## Calculated maximum gap near the Fermi level and maximum shift of a host atom of point defects in crystals that contain magnesium

Listed below are 16 point defects in crystals that contain magnesium, each with its maximum gap near the Fermi level and maximum shift of a host atom as calculated with PBEsol in VASP 6.6.1.

| crystal | crystal structure | defect | max. gap near the Fermi level (eV) | max. shift of a host atom (Å) |
|---|---|---|---|---|
| MgZn3SeS3 | R3m | Mg-on-Zn antisite (next to 3 S and 1 Se), cell of 32 atoms | 1.697 | 0.094 |
| Mg2GeSnN4 | Pc | Sn vacancy, cell of 31 atoms | 1.016 | 0.309 |
| MgTiB2O6 | R-3 | Mg-on-Ti antisite, cell of 40 atoms | 2.714 | 0.105 |
| Mg2CdHgTe4 | Pm | Te-on-Hg antisite, cell of 32 atoms | 0.696 | 0.306 |
| MgZn2CdO4 | Pm | Li interstitial, cell of 33 atoms | 0.668 | 0.244 |
| Ca2Mg4Bi3As | P3m1 | Mg-on-Ca antisite (6-fold site), cell of 30 atoms | 0.294 | 0.103 |
| MgZnO2 | Pmn2_1 | Zn-on-Mg antisite, +2% biaxial strain in the (001) plane, cell of 32 atoms | 1.683 | 0.036 |
| Mg2GeSnO6 | R3 | Mg vacancy (site 1 of 2), cell of 39 atoms | 2.210 | 0.269 |
| Mg2SiGeO6 | Cm | F interstitial, cell of 31 atoms | 2.837 | 1.179 |
| Mg2ZnCd2Te5 | Cm | Te vacancy (next to 1 Cd, 2 Mg and 1 Zn), cell of 29 atoms | 1.565 | 1.135 |
| Mg2Zn3O5 | Cm | Zn vacancy (site 2 of 3), cell of 29 atoms | 1.753 | 0.227 |
| MgSe3N | – | Se-on-Mg antisite, sheet, cell of 30 atoms | 0.286 | 0.224 |
| MgGa2O4 | spinel | Mg-on-Ga antisite, cell of 28 atoms | 3.474 | 0.079 |
| MgZn3O4 | Amm2 | O vacancy (next to 2 Mg and 2 Zn), cell of 31 atoms | 1.686 | 0.208 |
| MgZn2O3 | P31m | Mg-on-Zn antisite (site 2 of 2), cell of 36 atoms | 1.507 | 0.029 |
| SrMgSe2 | R-3m | Mg vacancy, −1.5% biaxial strain in the (0001) plane, cell of 27 atoms | 2.253 | 0.152 |

No clear connection between the maximum shift of a host atom and the maximum gap near the Fermi level appears in these data. The maximum gap near the Fermi level ranges from 0.286 eV for the Se-on-Mg antisite in MgSe3N to 3.474 eV for the Mg-on-Ga antisite in MgGa2O4.